Here are calculated values for 6 films that contain zirconium, covering density of states near the Fermi level, surface energy, net spin moment per atom and work function, obtained with PBE using GPAW 26.7.0.

```
crystal	crystal structure	film	DOS within 0.2 eV of the Fermi level (states/eV per atom)	surface energy (J/m²)	net moment per atom (μB)	work function (eV)
ZrTiCrN3(010)	Imm2	8.8 Å	0.331	1.055	0.39	3.042
ZrTiFe2H2(010)	Amm2	9.0 Å	0.582	1.559	0.20	3.461
ZrCoH3(100)	Cmcm	5.3 Å	0.430	1.840	0.12	3.625
ZrTiCu2(110)	P4/mmm	4.4 Å	1.459	1.671	0.40	3.780
ZrTiCoSi2(100)	I-4m2	7.6 Å	0.729	1.765	0.15	4.080
ZrMnInAu(110)	P4mm	4.9 Å	0.797	0.920	0.73	4.179
```

As a rough rule in this table, the surface energy is lower for crystals whose net spin moment per atom is larger, although not every pair follows it. One pair that goes against the trend is ZrTiCu2(110) and ZrTiCrN3(010). The net spin moment per atom is 0.40 μB for ZrTiCu2(110) and 0.39 μB for ZrTiCrN3(010), while the surface energy is 1.671 J/m² and 1.055 J/m², so the surface energy of ZrTiCu2(110) is higher despite its larger net spin moment per atom. Looking at the net spin moment per atom, the extremes are ZrMnInAu(110) at 0.73 μB and ZrCoH3(100) at 0.12 μB.